## Films with (0001) faces: surface energy, density of states near the Fermi level and work function

The surface energy, density of states near the Fermi level and work function of 11 films with (0001) faces were calculated with PBE in Quantum ESPRESSO 7.5, and the results are collected in the following table.

| crystal | crystal structure | film | surface energy (J/m²) | DOS within 0.2 eV of the Fermi level (states/eV per atom) | work function (eV) |
|---|---|---|---|---|---|
| Tl(0001) | hcp | 8.3 Å | 0.3 | 0.813 | 3.6 |
| Sc3Cd(0001) | P6_3/mmc | 13.0 Å | 1.2 | 1.754 | 3.7 |
| Hf3Sb(0001) | P6_3/mmc | 10.3 Å | 1.1 | 0.749 | 4.1 |
| TiC(0001) | P6_3/mmc | 17.2 Å | 1.7 | 0.148 | 4.1 |
| Ag(0001) | R-3m | 21.8 Å | 0.8 | 0.305 | 4.4 |
| FeCo2(0001) | P-3m1 | 6.2 Å | 2.2 | 1.132 | 4.9 |
| ZnPd3(0001) | P6_3/mmc | 6.8 Å | 1.2 | 1.124 | 4.9 |
| TiPd3(0001) | P6_3/mmc | 4.5 Å | 1.6 | 0.945 | 5.0 |
| Co(0001) | hcp | 6.0 Å | 2.1 | 1.194 | 5.0 |
| ZnIr2Si2(0001) | P-3m1 | 11.0 Å | 1.3 | 0.303 | 5.0 |
| Co3W(0001) | P6_3/mmc | 8.2 Å | 2.7 | 0.999 | 5.1 |

Co3W(0001) and Tl(0001) mark the two ends of the surface energy range, at 2.7 J/m² and 0.3 J/m² respectively. A larger work function is, for most entries, accompanied by a higher surface energy.

Compared with TiC(0001), ZnPd3(0001) combines a larger work function (4.9 eV versus 4.1 eV) with a lower surface energy (1.2 J/m² versus 1.7 J/m²), contrary to the tendency stated above. The 3 crystals that contain cobalt have a mean surface energy of 2.3 J/m², compared with 1.1 J/m² for the others.